For this report I calculated the density and volume per atom of 7 crystals that contain gold, using LDA in VASP 6.6.1, and the results are gathered in the table below. Unlike the other columns, the mean atomic mass comes straight from the formula rather than from the calculations.

| crystal | density (g/cm³) | volume per atom (Å³) | mean atomic mass (u) |
|---|---|---|---|
| AlAuSeS (P3m1) | 6.2 | 22.541 | 83.75 |
| BaLaAuSi3 (Amm2) | 6.7 | 23.062 | 92.91 |
| Nb3Au (Pm-3n) | 11.5 | 17.206 | 118.92 |
| Ag2Au (CdI2 type) | 14.1 | 16.236 | 137.57 |
| MgAu3 (Cu3Au type) | 15.5 | 16.526 | 153.80 |
| AuHgPd2 (Heusler) | 15.8 | 16.015 | 152.60 |
| AuPt7 (Fm-3m) | 21.6 | 15.047 | 195.32 |

Of the crystals in the table, BaLaAuSi3 has the largest volume per atom (23.062 Å³) and AuPt7 has the smallest volume per atom (15.047 Å³). On the whole, crystals with a higher density have a smaller volume per atom, although the pattern is not perfect. One exception concerns BaLaAuSi3 and AlAuSeS. The density is higher for BaLaAuSi3 (6.7 g/cm³) than for AlAuSeS (6.2 g/cm³), while the volume per atom of BaLaAuSi3, at 23.062 Å³, is larger than that of AlAuSeS, at 22.541 Å³. Although BaLaAuSi3 has the larger volume per atom, it is the denser of the two because its atoms are heavier on average, at 92.91 u compared with 83.75 u for AlAuSeS. Density is the mean atomic mass divided by the volume per atom, so this fully accounts for the difference.